Crystals of space group C2/m compared by minimum direct gaps

We calculated the minimum direct gaps of 7 crystals of space group C2/m with HSE06@PBE, running the calculations in GPAW 26.7.0. The table gathers the results. Before these calculations, the crystal structures had been relaxed with a different method, r2SCAN+D3(BJ). Unlike the other values, the mean atomic mass is simply worked out from the formula of each crystal.

```
crystal	mean atomic mass (u)	minimum direct gap (eV)
SiCl3	34	6.2
SiBr3	67	5.1
AlB3N4	14	4.5
SiI3	102	3.7
WSeS	98	2.0
TeCl	82	1.6
BiCl	122	1.0
```

Sort the rows by minimum direct gap and the mean atomic mass mostly drops as you go, so a larger minimum direct gap usually means a lower mean atomic mass. The trend breaks for SiI3 and TeCl: SiI3 has a larger minimum direct gap (3.7 eV, against 1.6 eV for TeCl), but the mean atomic mass of SiI3 is higher, at 102 u against 82 u.